Calculated maximum gap near the Fermi level and distance to the site's neighbours for point defects in crystals that contain oxygen

Using VASP with PBEsol, the maximum gap near the Fermi level and distance to the site's neighbours of 14 point defects in crystals that contain oxygen were calculated, and they are listed in the following table.

| crystal | crystal structure | defect | max. gap near the Fermi level (eV) | mean distance to neighbours (Å) |
|---|---|---|---|---|
| LaB2ClO4 | P-1 | Ge-doped, cell of 32 atoms | 1.937 | 1.8140 |
| NaCaSiHO4 | P2_1 | Mg-doped, cell of 32 atoms | 4.072 | 2.3005 |
| ZrTi3O8 | Cm | N-doped, cell of 36 atoms | 1.315 | 2.0062 |
| BaMoO4 | I4_1/a | 12.5% Sr | 3.959 | 2.6422 |
| Sr2PdO3 | Immm | F-doped, cell of 30 atoms | 0.219 | 2.2339 |
| Ga3InO6 | Cm | 16.7% N | 0.679 | 1.9109 |
| InBiO3 | R32 | 12.5% Zn | 1.738 | 2.1962 |
| Zn3CdO4 | Pm | Mg-doped, cell of 32 atoms | 0.392 | 1.9618 |
| LiTaO3 | R3c | Nb-doped, cell of 40 atoms | 3.618 | 1.9912 |
| HfTiO4 | Cm | 16.7% Nb | 3.088 | 2.0206 |
| W3MoO12 | P4 | 8.33% F | 0.387 | 2.0153 |
| GeSn3O8 | Immm | As-doped, cell of 24 atoms | 0.228 | 2.2184 |
| PbTiO3 | P4mm | 16.7% Cl | 1.916 | 2.4057 |
| ZnO | wurtzite | Cl-doped, cell of 36 atoms | 0.681 | 2.3868 |

The distance to the site's neighbours does not follow the maximum gap near the Fermi level in any clear way for these crystals. A similar maximum gap near the Fermi level does not mean a similar distance to the site's neighbours here: Ga3InO6 with 16.7% N and Cl-doped ZnO have 0.679 eV and 0.681 eV, but 1.9109 Å and 2.3868 Å.